Computed density of states near the Fermi level and work function for films with (100) faces

For 18 films with (100) faces, the density of states near the Fermi level and work function were calculated with PBE in VASP 6.6.1. The results are given in the following table. All crystal structures had been relaxed with PBEsol before the present calculations were made.

| crystal | crystal structure | film | DOS within 0.2 eV of the Fermi level (states/eV per atom) | work function (eV) |
|---|---|---|---|---|
| ZrCoH3(100) | Cmcm | 5.3 Å | 0.40 | 3.639 |
| TiGeSb(100) | P4/nmm | 7.4 Å | 0.75 | 4.156 |
| RhIr3(100) | I4/mmm | 3.8 Å | 2.04 | 5.543 |
| PtPb4(100) | P4/nbm | 13.4 Å | 0.55 | 3.800 |
| Co3Pd(100) | Imm2 | 7.7 Å | 1.06 | 4.396 |
| TiMo(100) | Cmmm | 9.4 Å | 1.27 | 3.675 |
| TiPtGe2(100) | Pmn2_1 | 7.4 Å | 0.70 | 4.385 |
| HfTiSi2Ge2(100) | C2 | 8.7 Å | 0.48 | 4.082 |
| Ni2SiGe(100) | Pmn2_1 | 6.7 Å | 0.43 | 4.654 |
| TiAl3(100) | I4/mmm | 3.8 Å | 1.07 | 4.252 |
| VS2(100) | rutile | 14.2 Å | 0.81 | 5.741 |
| NiSi2(100) | I4/mcm | 11.0 Å | 0.31 | 4.925 |
| CeIr2P2(100) | P4/nmm | 4.1 Å | 1.30 | 4.252 |
| Si2GeC(100) | P-4m2 | 8.7 Å | 0.20 | 4.410 |
| WSiGe(100) | I4mm | 8.1 Å | 0.54 | 4.828 |
| AuSn2(100) | Pbca | 10.4 Å | 0.43 | 4.218 |
| NiPdGe2(100) | Pmn2_1 | 5.2 Å | 0.43 | 4.356 |
| TaMo(100) | Cmmm | 8.0 Å | 1.10 | 3.896 |

Within this set of crystals, the density of states near the Fermi level shows no evident dependence on the work function. Of the crystals in the table, VS2(100) has the largest work function, at 5.741 eV, and ZrCoH3(100) has the smallest, at 3.639 eV. A close match in work function does not imply a close match in density of states near the Fermi level. The work function of CeIr2P2(100) is 4.252 eV and that of AuSn2(100) is 4.218 eV, while the corresponding densities of states near the Fermi level are 1.30 states/eV per atom and 0.43 states/eV per atom.